## Table of density and volume per atom, crystals of space group Pm-3m

This table covers 7 crystals of space group Pm-3m. The columns give density and volume per atom, calculated with PBEsol in Quantum ESPRESSO 7.5.

```json
[
  {"crystal": "SnPb3Se4", "density (g/cm³)": 7.86, "volume per atom (Å³)": 27.9},
  {"crystal": "NbIn3N4", "density (g/cm³)": 8.40, "volume per atom (Å³)": 12.2},
  {"crystal": "K4HF3", "density (g/cm³)": 2.34, "volume per atom (Å³)": 19.0},
  {"crystal": "Ta3VC4", "density (g/cm³)": 12.68, "volume per atom (Å³)": 10.5},
  {"crystal": "In4CN3", "density (g/cm³)": 8.37, "volume per atom (Å³)": 12.7},
  {"crystal": "Ba3SrS4", "density (g/cm³)": 4.24, "volume per atom (Å³)": 30.7},
  {"crystal": "Na4IF3", "density (g/cm³)": 2.88, "volume per atom (Å³)": 19.9}
]
```

The density is highest for Ta3VC4 (12.68 g/cm³) and lowest for K4HF3 (2.34 g/cm³). Sorted by density, the crystals show a mostly falling volume per atom. A crystal with a higher density usually has a smaller volume per atom. Compare SnPb3Se4 and K4HF3. For SnPb3Se4, the density is 7.86 g/cm³, for K4HF3 it is 2.34 g/cm³. So the density of SnPb3Se4 is higher. But the volume per atom of SnPb3Se4, 27.9 Å³, is larger than that of K4HF3, 19.0 Å³. The atoms of SnPb3Se4 take up more room than those of K4HF3. Yet SnPb3Se4 is denser. The reason is mass. The mean atomic mass is 132 u for SnPb3Se4 and 27 u for K4HF3. Density equals mean atomic mass divided by volume per atom.